**Crystals of space group R3m compared by maximum atomic spin moment and band gap**

The table below lists the maximum atomic spin moment and band gap of 6 crystals of space group R3m, calculated with HSEsol in VASP. The geometries entering these calculations come from a prior relaxation with PBEsol. Unlike the other columns, the mean atomic mass is not calculated but simply read off from the formula.

```
crystal  max. spin moment of an atom (μB)  mean atomic mass (u)  band gap (eV)
MnInH3                               1.18                 34.56            0.0
CrCuS2                               3.07                 44.92            1.1
MnInBr3                              4.55                 81.89            2.5
MnInCl3                              4.56                 55.22            3.6
MnInF3                               4.64                 45.35            3.6
SrEuAsI                              6.73                110.35            1.0
```

We can see a general tendency here: where the maximum atomic spin moment is larger, the mean atomic mass is mostly higher as well. The tendency does not hold for MnInF3 and MnInBr3. With a larger maximum atomic spin moment (4.64 μB against 4.55 μB), MnInF3 still has a lower mean atomic mass (45.35 u against 81.89 u).

In the table, SrEuAsI has the largest maximum atomic spin moment and MnInH3 the smallest, with values of 6.73 μB and 1.18 μB respectively. Although the maximum atomic spin moment of MnInBr3, 4.55 μB, is close to that of MnInF3, 4.64 μB, the mean atomic mass of the two is clearly different: 81.89 u against 45.35 u. In the series MnInF3 4.64 μB, MnInCl3 4.56 μB, MnInBr3 4.55 μB, only one element changes, moving down a group of the periodic table, and the maximum atomic spin moment falls at every step.